### Table of computed formation energies for crystals of space group R3m

We compute the formation energies of 8 crystals of space group R3m with PBE, using VASP, and collect the results in the table below. We derive the mean atomic mass from each formula, independently of the calculations.

| crystal | mean atomic mass (u) | formation energy (eV/atom) |
|---|---|---|
| Sn4PbTe2S3 | 103.3 | -0.368 |
| Y6FeCo2Ni15 | 66.1 | -0.333 |
| Ga4InAs2P3 | 63.6 | -0.320 |
| TiSn3TeS7 | 63.0 | -0.502 |
| LaCrFeO4 | 44.4 | -2.066 |
| Al4NiCu2 | 42.0 | -0.054 |
| Co2NiMoSi8 | 41.4 | -0.316 |
| Al2O3 | 20.4 | -2.930 |

In this set, the formation energy does not follow the mean atomic mass in any evident way.